For 12 crystals of space group P-6m2 that contain nitrogen, the table gives the elastic constant C12, volume per atom, transverse speed of sound and Poisson's ratio as calculated with PET-OMat-S in UPET.

| crystal | C12 (GPa) | volume per atom (Å³) | transverse speed of sound (km/s) | Poisson's ratio |
|---|---|---|---|---|
| WMoN2 | 206 | 10.1 | 3.24 | 0.3355 |
| W5Mo2N7 | 211 | 10.3 | 3.10 | 0.3329 |
| Sc5GaN6 | 147 | 13.3 | 4.22 | 0.3051 |
| ZrTa2N3 | 155 | 11.5 | 3.27 | 0.2989 |
| VW2N3 | 186 | 9.8 | 3.66 | 0.2809 |
| Ta2WMoN4 | 203 | 10.6 | 3.63 | 0.2799 |
| Ta2MoCN2 | 189 | 10.8 | 3.83 | 0.2611 |
| Ta2WCN2 | 189 | 10.9 | 3.60 | 0.2578 |
| Cr5W2N7 | 134 | 8.9 | 4.07 | 0.2511 |
| TiNb2CN2 | 154 | 10.9 | 4.87 | 0.2496 |
| Ta2CrCN2 | 141 | 10.3 | 3.71 | 0.2474 |
| Ti2Ta2VN5 | 141 | 10.1 | 4.57 | 0.2238 |

WMoN2 has the highest Poisson's ratio in the table (0.3355), and Ti2Ta2VN5 has the lowest Poisson's ratio (0.2238). In most cases, the crystal with the higher elastic constant C12 also has the higher Poisson's ratio. The tendency does not hold for Ta2WCN2 and Sc5GaN6. With an elastic constant C12 of 189 GPa, Ta2WCN2 exceeds Sc5GaN6 (147 GPa) in this respect, but its Poisson's ratio of 0.2578 is lower than that of Sc5GaN6, which is 0.3051. Another exception involves Ta2MoCN2 and ZrTa2N3. The elastic constant C12 of Ta2MoCN2 is higher, at 189 GPa compared with 155 GPa, but its Poisson's ratio of 0.2611 is lower than the 0.2989 of ZrTa2N3. Moving one element down its group gives the series Ta2CrCN2 0.2474, Ta2MoCN2 0.2611, Ta2WCN2 0.2578, but the Poisson's ratio does not change in one direction. The 4 crystals that contain molybdenum have a mean Poisson's ratio of 0.3024, and the others one of 0.2643.